## Volumes per atom of crystals of three elements

For 12 crystals of three elements I computed the volumes per atom using r2SCAN as implemented in the unnamed plane-wave code. The values are collected below. I did not calculate the mean atomic mass. It comes from the chemical formula alone.

```
crystal               volume per atom (Å³)  mean atomic mass (u)
TiTaN2 (I4_1/amd)                    10.08                 64.21
Cu3Au3Sn2 (Amm2)                     17.02                127.37
MgSnO2 (P4/nmm)                      14.92                 43.75
NbPt2Mo5 (P-4m2)                     15.78                120.35
Al5NiCu4 (Cm)                        13.45                 44.78
YPtGe (half-Heusler)                 22.01                118.87
In2AuSn (P-6m2)                      24.70                136.33
Co3Ni2Si10 (R-3m)                    12.63                 38.34
CrMoC2 (P4/mmm)                       9.78                 42.99
In2Au2Pd (P-3m1)                     20.50                146.00
Hf2AlN (P6_3/mmc)                    15.63                 99.49
ScAlN2 (Cmmm)                        12.84                 24.99
```

Crystals with a larger volume per atom mostly have a higher mean atomic mass as well, though not without exceptions. An exception I find is MgSnO2, whose volume per atom (14.92 Å³) is larger than that of TiTaN2 (10.08 Å³) while its mean atomic mass (43.75 u) is lower than that of TiTaN2 (64.21 u). The volume per atom ranges from 9.78 Å³ for CrMoC2 to 24.70 Å³ for In2AuSn. For the 3 entries that contain gold, the mean volume per atom comes to 20.74 Å³, compared with 14.12 Å³ for all others.